Below you'll find static permittivity and formation energy for 6 crystals of space group R3m. These are calculated values (PBE, run in the unnamed code).

| crystal | static relative permittivity | formation energy (eV/atom) |
|---|---|---|
| SiGe4SnN8 | 17.67 | 0.06 |
| Be3CdTe2S2 | 9.75 | -0.52 |
| ZnPbSeS | 16.03 | -0.56 |
| MgBe3Te2S2 | 8.80 | -0.72 |
| ZnS | 9.31 | -0.82 |
| MgZn2Cd2S5 | 9.28 | -0.85 |

The highest formation energy here belongs to SiGe4SnN8, at 0.06 eV/atom. The lowest formation energy belongs to MgZn2Cd2S5, at -0.85 eV/atom. As a rule, a higher formation energy goes along with a higher static permittivity in this table, though it doesn't hold for every pair. Be3CdTe2S2 and ZnPbSeS go against it. The formation energy of Be3CdTe2S2 is higher than that of ZnPbSeS (-0.52 eV/atom and -0.56 eV/atom), but the static permittivity of Be3CdTe2S2 is lower: 9.75 compared with 16.03. Split the table by whether the crystals contain zinc: the 3 that do average -0.74 eV/atom in formation energy, the others -0.39 eV/atom.